The 9 crystals that contain zinc below are listed with their mean nearest-neighbour distance and shear modulus, computed by PET-MAD-S 1.6 in UPET 0.3.1.

| crystal | mean nearest-neighbour distance (Å) | shear modulus (GPa) |
|---|---|---|
| Li3Zn (Fm-3m) | 2.761 | 7 |
| Zn3Hg3Te5Se (P31m) | 2.650 | 16 |
| Zn2CdHg3Te6 (P1) | 2.711 | 16 |
| MgZn2SeS2 (Imm2) | 2.385 | 27 |
| Zn2SnPCl3 (P4/mmm) | 2.634 | 29 |
| MgZnO2 (Pmn2_1) | 1.966 | 38 |
| MgZn3O4 (P-43m) | 1.969 | 42 |
| MgZnO2 (Pmm2) | 1.969 | 45 |
| Li2Zn5Pt5 (Cmm2) | 2.551 | 46 |

Li2Zn5Pt5 has the highest shear modulus in the table, 46 GPa. The lowest is that of Li3Zn, 7 GPa. Crystals with a larger mean nearest-neighbour distance tend to have a lower shear modulus. An exception is Li2Zn5Pt5: its mean nearest-neighbour distance is larger than that of MgZnO2 (Pmn2_1) (2.551 Å against 1.966 Å), yet its shear modulus is higher (46 GPa against 38 GPa). Averaged over the 3 crystals that contain oxygen, the shear modulus is 42 GPa. The average over the others is 24 GPa.